Crystals that contain rhodium: mean nearest-neighbour distance, density and formation energy

Calculated quantities: mean nearest-neighbour distance, density and formation energy. Set: 17 crystals that contain rhodium. Method: MACE-MPA-0. Program: MACE. Unlike the other quantities, the mean atomic mass requires no calculation of the crystal. It is fixed by the formula.

```
crystal                mean nearest-neighbour distance (Å)  density (g/cm³)  mean atomic mass (u)  formation energy (eV/atom)
CuRh2O4 (spinel)                                      2.04              6.9                 47.62                      -0.809
Al3Cu2Rh (Fmm2)                                       2.45              6.1                 51.82                      -0.310
FeCuRh4S8 (F-43m)                                     2.25              5.7                 56.25                      -0.432
Co6NiRh (Pmm2)                                        2.47              9.3                 64.40                       0.021
Co3NiRh (Imm2)                                        2.45              9.5                 67.68                       0.038
TiRh (CsCl type)                                      2.69              8.3                 75.39                      -0.734
Co2RhRu (P2/m)                                        2.41             10.2                 80.46                       0.317
CoRh (Fd-3m)                                          2.64             10.3                 80.92                       0.076
CoRh (P3m1)                                           2.56             10.4                 80.92                       0.067
AlAgRhRu (F-43m)                                      2.68              9.4                 84.71                      -0.060
NiRhRu2 (P3m1)                                        2.60             11.3                 90.94                       0.064
Zr2AlRh4Sb (R-3m)                                     2.66              9.2                 92.85                      -0.816
NdRh2As2 (P4/nmm)                                     2.62              9.0                 99.98                      -0.930
RhRu5 (Pmm2)                                          2.66             12.1                101.38                       0.005
Ta2Co3RhRu2 (C2/m)                                    2.67             12.8                105.47                      -0.230
PtRhSi (half-Heusler)                                 2.45             12.0                108.69                      -0.811
AgAuRh2 (P2/m)                                        2.79             13.4                127.66                       0.199
```

- In general, where the density is higher, the mean atomic mass is higher too.
- Co2RhRu and NdRh2As2 deviate from this tendency. Co2RhRu has the higher density of the two (10.2 g/cm³ against 9.0 g/cm³), yet its mean atomic mass is lower than that of NdRh2As2 (80.46 u against 99.98 u).
- The lower density of NdRh2As2, relative to Co2RhRu, is explained by volume alone. Its atoms occupy 18.485 Å³ each against 13.083 Å³, which more than compensates for their higher mass.
- Density ranges from 5.7 g/cm³ for FeCuRh4S8 to 13.4 g/cm³ for AgAuRh2.
- Splitting the table into the 3 crystals that contain copper and the remainder gives mean densities of 6.2 g/cm³ and 10.5 g/cm³, respectively.